Maximum gap near the Fermi level and maximum atomic spin moment of cadmium vacancies, as calculated

Let's start with the table. It holds the maximum gap near the Fermi level and maximum atomic spin moment of 6 cadmium vacancies, all computed with HSE06 in VASP 6.6.1. The geometry of each crystal comes from an earlier relaxation with PBE.

```
crystal,crystal structure,defect,max. gap near the Fermi level (eV),max. spin moment of an atom (μB)
CdF2,fluorite,"Cd vacancy, cell of 23 atoms",5.090,0.159
CdTe,zinc blende,"Cd vacancy, cell of 31 atoms",1.156,0.164
Zn3Cd2PbSe6,Cm,"Cd vacancy (site 1 of 2), cell of 35 atoms",1.298,0.192
CdBr2,–,"Cd vacancy, sheet, cell of 35 atoms",4.105,0.196
Ga2CdTe4,I-4,"Cd vacancy, cell of 34 atoms",1.193,0.217
Zn2CdSe3,P3m1,"Cd vacancy, cell of 23 atoms",1.387,0.285
```

Sorting by maximum atomic spin moment tells you little about the maximum gap near the Fermi level. The two don't follow each other in any obvious way in this set. If you scan the maximum atomic spin moment column, the top value belongs to the Cd vacancy in Zn2CdSe3 with 0.285 μB and the bottom value to the Cd vacancy in CdF2 with 0.159 μB.